# Outward shift of the neighbours and maximum shift of a host atom for point defects in crystals that contain bismuth

The values in the table are not measured but calculated: outward shift of the neighbours and maximum shift of a host atom for 9 point defects in crystals that contain bismuth, obtained with PBEsol in GPAW.

```
crystal,crystal structure,defect,mean outward shift of neighbours (Å),max. shift of a host atom (Å)
KBi2,cubic Laves,"Bi vacancy, cell of 23 atoms",0.009,0.04
Y2NiPdBi2,R3m,"Ni-on-Pd antisite, cell of 24 atoms",-0.048,0.06
BiSbSe3,–,"Sb-on-Se antisite (next to 3 Sb), sheet, cell of 35 atoms",-0.061,0.09
MnBiSbTe4,–,"Te vacancy (next to 3 Sb), sheet, cell of 27 atoms",-0.128,0.14
BiSb3Te2Se4,–,"Se vacancy (site 3 of 4), sheet, cell of 19 atoms",-0.059,0.18
Na3Bi,P6_3/mmc,"Na vacancy (9-fold site), cell of 23 atoms",-0.209,0.34
PtBi2,I4/mmm,"Bi vacancy, cell of 26 atoms",0.196,0.46
MnBi2Te4,–,"Te-on-Bi antisite, sheet, cell of 28 atoms",0.148,1.09
BiSbS3,C2,"S vacancy (next to 1 Bi and 1 Sb), cell of 29 atoms",-0.801,1.53
```

In this set, no crystal has a maximum shift of a host atom above that of the S vacancy in BiSbS3 (1.53 Å), and none has one below that of the Bi vacancy in KBi2 (0.04 Å). Comparing the maximum shift of a host atom and the outward shift of the neighbours column, we find no clear trend between them.